For 12 crystals that contain magnesium, the median optical transition energy and band gap given below were calculated with PBEsol, using GPAW. The column of mean atomic mass depends only on the formula of each crystal, not on the calculations.

| crystal | median optical transition energy (eV) | mean atomic mass (u) | band gap (eV) |
|---|---|---|---|
| Mg2C3 (Pnnm) | 4.62 | 16.9 | 1.565 |
| Mg3BN3 (P4/mmm) | 6.35 | 18.0 | 0.176 |
| MgSiO3 (Cmcm) | 12.83 | 20.1 | 4.861 |
| Mg5ZnO6 (P-6m2) | 9.57 | 23.6 | 2.592 |
| CaMg2PN (P4/mmm) | 3.27 | 26.7 | 0.266 |
| MgP4 (P2_1/c) | 4.07 | 29.6 | 0.351 |
| MgBeGe2P4 (I-4) | 4.13 | 37.8 | 1.068 |
| Mg3ZnSe2S2 (Cmm2) | 6.11 | 45.0 | 2.291 |
| Mg4GaInAg2S8 (Amm2) | 5.98 | 47.1 | 1.809 |
| Mg2InAgS4 (I-42m) | 5.88 | 49.9 | 1.621 |
| MgSe (zinc blende) | 5.89 | 51.6 | 2.531 |
| Mg2ZnAs2 (P3m1) | 3.35 | 52.8 | 0.458 |

In general, the median optical transition energy is higher where the band gap is larger. Although Mg2C3 has a larger band gap than Mg3BN3 (1.565 eV and 0.176 eV), its median optical transition energy of 4.62 eV is lower than the 6.35 eV of Mg3BN3. The highest and lowest values of the median optical transition energy are those of MgSiO3 (12.83 eV) and CaMg2PN (3.27 eV).

Band gaps calculated with PBEsol are usually smaller than measured values. It cannot be inferred from these calculations that all of the crystals are obtainable in practice, and some have so far been proposed only theoretically.